This table holds calculated formation energy and volume per atom of 9 crystals that contain lithium. Method: PBE+U, program: VASP. The mean atomic mass follows directly from the composition and was not calculated.

| crystal | mean atomic mass (u) | formation energy (eV/atom) | volume per atom (Å³) |
|---|---|---|---|
| LiCoO2 (Fd-3m) | 24.47 | -1.776 | 8.13 |
| CsLi7Fe2O6 (C2/m) | 24.32 | -1.866 | 13.44 |
| KLi2CrO3 (Pnma) | 21.85 | -1.915 | 12.70 |
| LiMn11O17 (R3m) | 30.46 | -1.931 | 13.51 |
| Li3V2TlO6 (Pc) | 35.26 | -2.198 | 12.76 |
| LiCoPbF6 (P321) | 43.01 | -2.623 | 14.10 |
| LiMn2AgF6 (P2_1/m) | 33.87 | -2.629 | 12.98 |
| LiCrTl2F6 (Fm-3m) | 58.17 | -2.701 | 14.70 |
| LiTiMnO4 (C2/c) | 24.82 | -2.740 | 10.92 |

A larger volume per atom is mostly found in crystals whose mean atomic mass is higher. LiCoO2 does not fit this trend. Its mean atomic mass is higher than that of KLi2CrO3 (24.47 u against 21.85 u), yet its volume per atom is smaller (8.13 Å³ against 12.70 Å³). A similar mean atomic mass need not mean a similar volume per atom. LiCoO2 has 24.47 u and 8.13 Å³, CsLi7Fe2O6 has 24.32 u and 13.44 Å³. The largest volume per atom belongs to LiCrTl2F6 (14.70 Å³), the smallest to LiCoO2 (8.13 Å³). The 6 crystals that contain oxygen have a mean volume per atom of 11.91 Å³, the others one of 13.93 Å³.